## Fermi velocity and lattice parameter a for crystals with the Heusler structure that contain silver

For 9 crystals with the Heusler structure that contain silver, the table shows Fermi velocity and lattice parameter a. These are results of LDA calculations run in GPAW. Unlike the other columns, mean atomic mass follows from the formula alone.

```
crystal  mean Fermi velocity (×10⁵ m/s)  mean atomic mass (u)  a (Å)
YCdAg2                             5.29                   104  6.767
ScInAg2                            6.31                    94  6.592
ZrCdAg2                            5.73                   105  6.574
LiAg2Sn                           12.46                    85  6.465
Li2AgSb                            6.80                    61  6.373
Li2AgSn                           11.13                    60  6.319
MgZnAg2                           13.54                    76  6.286
Zn2AgAu                           14.47                   109  6.171
Li2AlAg                           10.66                    37  6.099
```

- The Fermi velocity ranges from 5.29 ×10⁵ m/s for YCdAg2 to 14.47 ×10⁵ m/s for Zn2AgAu.
- A larger lattice parameter a tends to go with a lower Fermi velocity, though not in every case.
- One exception: LiAg2Sn has a larger lattice parameter a than Li2AlAg, 6.465 Å against 6.099 Å, but a higher Fermi velocity, 12.46 ×10⁵ m/s against 10.66 ×10⁵ m/s.